# Outward shift of the neighbours and maximum shift of a host atom across point defects in crystals that contain germanium

What follows is a table of 20 point defects in crystals that contain germanium, each given with its outward shift of the neighbours and maximum shift of a host atom. None of these figures was measured: they come from calculations with PBE, carried out in the unnamed plane-wave code.

\begin{tabular}{lrrrr}
\hline
crystal & crystal structure & defect & mean outward shift of neighbours (Å) & max. shift of a host atom (Å) \\
\hline
WMoSi3Ge & Amm2 & W-on-Ge antisite, cell of 36 atoms & -0.001 & 0.044 \\
SiGeO4 & Cmmm & Ge-on-Si antisite, cell of 48 atoms & 0.077 & 0.085 \\
Si2GeN4 & I-42d & Si-on-Ge antisite, cell of 28 atoms & -0.095 & 0.096 \\
SiGe & zinc blende & Si vacancy, cell of 53 atoms & -0.161 & 0.161 \\
TiNbGe4 & Amm2 & Nb vacancy, cell of 29 atoms & -0.092 & 0.161 \\
Ge2Sb2Te5 & Cm & Sb-on-Ge antisite (site 1 of 2), cell of 36 atoms & 0.057 & 0.176 \\
Si4Ge3Sn & P3m1 & Ge vacancy (site 2 of 3), cell of 31 atoms & -0.140 & 0.203 \\
Si3Ge2 & Imm2 & Si vacancy (site 1 of 6), cell of 29 atoms & -0.168 & 0.233 \\
HfGeO4 & Cmmm & Hf vacancy, cell of 47 atoms & 0.118 & 0.252 \\
SiGe3 & R-3m & Ge vacancy (site 2 of 3), +1\% biaxial strain in the (0001) plane, cell of 31 atoms & -0.151 & 0.281 \\
Ti3WSi3Ge & Pm & Ge-on-W antisite, cell of 32 atoms & 0.036 & 0.298 \\
CdCu2GeTe4 & C2 & Ge-on-Te antisite (site 2 of 2), +0.75\% biaxial strain in the (110) plane, cell of 32 atoms & -0.170 & 0.300 \\
SiGe7 & P-43m & Ge vacancy (next to 4 Ge), cell of 63 atoms & -0.300 & 0.306 \\
Si9Ge5 & R3m & Si vacancy (site 5 of 9), cell of 41 atoms & -0.316 & 0.359 \\
Zn2SiGeAs4 & I-4 & As vacancy, cell of 39 atoms & 0.024 & 0.420 \\
Ti2SiGe & C2/m & Ti-on-Ge antisite, +2.4\% biaxial strain in the (001) plane, cell of 36 atoms & -0.041 & 0.422 \\
ScFeGe & P-62m & Ge vacancy (next to 6 Fe and 3 Sc), cell of 26 atoms & -0.135 & 0.442 \\
SiGe6 & R-3m & Ge vacancy (site 2 of 6), cell of 55 atoms & -0.353 & 0.511 \\
Hg4GeSnSe8 & C2 & Hg-on-Se antisite (site 2 of 4), cell of 28 atoms & 0.276 & 0.548 \\
Ge & R-3 & Ge vacancy (site 1 of 2), cell of 31 atoms & -0.031 & 0.735 \\
\hline
\end{tabular}

The maximum shift of a host atom ranges from 0.044 Å for the W-on-Ge antisite in WMoSi3Ge to 0.735 Å for the Ge vacancy in Ge. Within this set, outward shift of the neighbours and maximum shift of a host atom vary without an evident link.